A table of formation energies for crystals that contain aluminium

The table below lists the formation energies of 10 crystals that contain aluminium, calculated with LDA in Quantum ESPRESSO 7.5. The mean atomic mass column needs no calculation of the crystal. The formula fixes it.

| crystal | formation energy (eV/atom) | mean atomic mass (u) |
|---|---|---|
| AlGaO3 (R3c) | -2.808 | 28.94 |
| Al3SbN4 (P-43m) | -0.856 | 32.34 |
| AlIn7As2P6 (Pm) | -0.246 | 72.90 |
| CsZn2Al2 (I4/mmm) | 0.197 | 63.53 |
| ScAlInN3 (P3m1) | -1.215 | 38.13 |
| AlGaO3 (R-3) | -2.808 | 28.94 |
| Nb3AlGa2N8 (Pm) | -0.934 | 39.80 |
| Al4AsP3 (R3m) | -0.564 | 34.47 |
| Al2GaP3 (P3m1) | -0.537 | 36.10 |
| Ti4Al2CN (P-3m1) | -1.101 | 33.93 |

There is a clear tendency in the table. Crystals whose mean atomic mass is higher usually have a formation energy that is higher. Al3SbN4 and ScAlInN3 break the rule: ScAlInN3 has a higher mean atomic mass (38.13 u against 32.34 u) and still a lower formation energy (-1.215 eV/atom against -0.856 eV/atom). Nb3AlGa2N8 and Al4AsP3 also break the trend. Of the two, Nb3AlGa2N8 has the higher mean atomic mass, 39.80 u compared with 34.47 u, yet its formation energy, -0.934 eV/atom, is lower than that of Al4AsP3, -0.564 eV/atom. Averaged over the 4 crystals that contain gallium, the formation energy is -1.772 eV/atom. The remaining crystals average -0.631 eV/atom. Some of these crystals exist only on paper, and calculations like these do not show which of them can be made.